# On the maximum atomic spin moments of crystals of three elements

Calculations with r2SCAN in VASP yield the maximum atomic spin moments for 7 crystals of three elements. These values make up the table. Before these calculations, the structures were relaxed with PBE+U. Unlike the other columns, the mean atomic mass requires no calculation beyond the formula.

```json
[
  {"crystal": "Na3VO4", "structure": "Pmn2_1", "max. spin moment of an atom (μB)": 0.0, "mean atomic mass (u)": 23.0},
  {"crystal": "MnCu6O4", "structure": "P4_2/nmc", "max. spin moment of an atom (μB)": 4.5, "mean atomic mass (u)": 45.5},
  {"crystal": "CsCo3F10", "structure": "Pma2", "max. spin moment of an atom (μB)": 3.2, "mean atomic mass (u)": 35.7},
  {"crystal": "Co6NiO8", "structure": "Fm-3m", "max. spin moment of an atom (μB)": 2.6, "mean atomic mass (u)": 36.0},
  {"crystal": "CoAs2O4", "structure": "P4_2/mbc", "max. spin moment of an atom (μB)": 2.7, "mean atomic mass (u)": 39.0},
  {"crystal": "Zn2FeO3", "structure": "C2/c", "max. spin moment of an atom (μB)": 3.6, "mean atomic mass (u)": 39.1},
  {"crystal": "Ni2S3O9", "structure": "P6_3/m", "max. spin moment of an atom (μB)": 1.6, "mean atomic mass (u)": 25.5}
]
```

Of all crystals in the table, MnCu6O4 has the largest maximum atomic spin moment, at 4.5 μB. The smallest maximum atomic spin moment belongs to Na3VO4, at 0.0 μB. Where the maximum atomic spin moment is larger, the mean atomic mass is usually higher too. Compare CsCo3F10 with Co6NiO8. The maximum atomic spin moment is 3.2 μB for CsCo3F10 and 2.6 μB for Co6NiO8. The mean atomic mass, however, is 35.7 u for CsCo3F10 and 36.0 u for Co6NiO8, so it is lower for CsCo3F10.